### A comparison of change in volume per atom and distance to the site's neighbours for copper-doped crystals that contain sulfur

The 9 copper-doped crystals that contain sulfur in the table below are compared by their change in volume per atom and distance to the site's neighbours, which were computed with SevenNet at the SevenNet-0 level.

```json
[
  {"crystal": "MgCdSeS", "crystal structure": "P3m1", "defect": "Cu-doped, cell of 36 atoms", "change in volume (%)": -1.070, "mean distance to neighbours (Å)": 2.4316},
  {"crystal": "Mg2ZnCdS4", "crystal structure": "I-42m", "defect": "Cu-doped, +1.2% biaxial strain in the (001) plane, cell of 32 atoms", "change in volume (%)": -0.441, "mean distance to neighbours (Å)": 2.3516},
  {"crystal": "Ni3S4", "crystal structure": "Fd-3m", "defect": "Cu-doped, cell of 28 atoms", "change in volume (%)": 1.075, "mean distance to neighbours (Å)": 2.2525},
  {"crystal": "Co9S8", "crystal structure": "Fm-3m", "defect": "Cu-doped, cell of 34 atoms", "change in volume (%)": 2.334, "mean distance to neighbours (Å)": 2.4426},
  {"crystal": "Mg2AlAgS4", "crystal structure": "I-42m", "defect": "Cu-doped, cell of 40 atoms", "change in volume (%)": -1.293, "mean distance to neighbours (Å)": 2.3449},
  {"crystal": "Mg2ZnSe2S", "crystal structure": "Cmc2_1", "defect": "Cu-doped, cell of 48 atoms", "change in volume (%)": -0.260, "mean distance to neighbours (Å)": 2.4190},
  {"crystal": "Zn3Cd3Se2S4", "crystal structure": "P3m1", "defect": "Cu-doped, cell of 36 atoms", "change in volume (%)": -0.632, "mean distance to neighbours (Å)": 2.3883},
  {"crystal": "Zn3SeS2", "crystal structure": "R3", "defect": "Cu-doped, cell of 24 atoms", "change in volume (%)": -0.739, "mean distance to neighbours (Å)": 2.3515},
  {"crystal": "ZnCd5SeS5", "crystal structure": "P3m1", "defect": "Cu-doped, cell of 48 atoms", "change in volume (%)": -1.428, "mean distance to neighbours (Å)": 2.3588}
]
```

At 2.334 %, the change in volume per atom of Cu-doped Co9S8 is the largest in the table, whereas Cu-doped ZnCd5SeS5 has the smallest change in volume per atom, with −1.428 %. For these crystals, the distance to the site's neighbours and the change in volume per atom vary without any clear connection to each other. Taking only the 5 crystals that contain selenium, the mean change in volume per atom is −0.826 %, while for the remaining crystals it is 0.419 %.